# Outward shift of the neighbours, maximum shift of a host atom, gap between filled and empty levels and defect formation energy across a set of point defects in crystals that contain selenium

These 7 point defects in crystals that contain selenium are listed with their outward shift of the neighbours, maximum shift of a host atom, gap between filled and empty levels and defect formation energy, which we calculated with PBE+D3(BJ) in Quantum ESPRESSO.

| crystal | crystal structure | defect | mean outward shift of neighbours (Å) | max. shift of a host atom (Å) | gap between filled and empty levels (eV) | defect formation energy (eV) |
|---|---|---|---|---|---|---|
| SiSe2 | P2_1/c | Si vacancy (site 2 of 2), cell of 23 atoms | -0.197 | 1.250 | 1.75 | 1.9 |
| In2SeS | R3m | Se-on-S antisite, cell of 28 atoms | 0.040 | 0.044 | 0.46 | 0.2 |
| GaIn3Te2Se2 | P3m1 | Se vacancy (next to 3 In), cell of 31 atoms | -0.257 | 0.258 | 0.16 | 2.4 |
| Bi4Se3 | R-3m | Se-on-Bi antisite (next to 6 Se), cell of 28 atoms | -0.010 | 0.369 | 0.00 | 1.0 |
| BiSe | P-3m1 | Se vacancy (site 3 of 3), cell of 35 atoms | -0.167 | 0.168 | 0.00 | 1.2 |
| InSe | P6_3/mmc | In vacancy, +1.5% biaxial strain in the (0001) plane, cell of 31 atoms | -0.732 | 1.354 | 0.00 | 2.6 |
| Sb2Se3 | R-3m | Sb-on-Se antisite (6-fold site), cell of 35 atoms | 0.022 | 0.132 | 0.00 | 2.0 |

On the whole, the crystals with a larger maximum shift of a host atom are the ones with a smaller outward shift of the neighbours. Take the Si vacancy in SiSe2 and the Se vacancy in GaIn3Te2Se2: the maximum shift of a host atom is larger for the Si vacancy in SiSe2 (1.250 Å against 0.258 Å), but the outward shift of the neighbours is larger (-0.197 Å against -0.257 Å). Averaged over the 3 crystals that contain indium, the outward shift of the neighbours is -0.316 Å, against -0.088 Å for the rest. The largest outward shift of the neighbours belongs to the Se-on-S antisite in In2SeS, at 0.040 Å, and the smallest outward shift of the neighbours to the In vacancy in InSe, at -0.732 Å.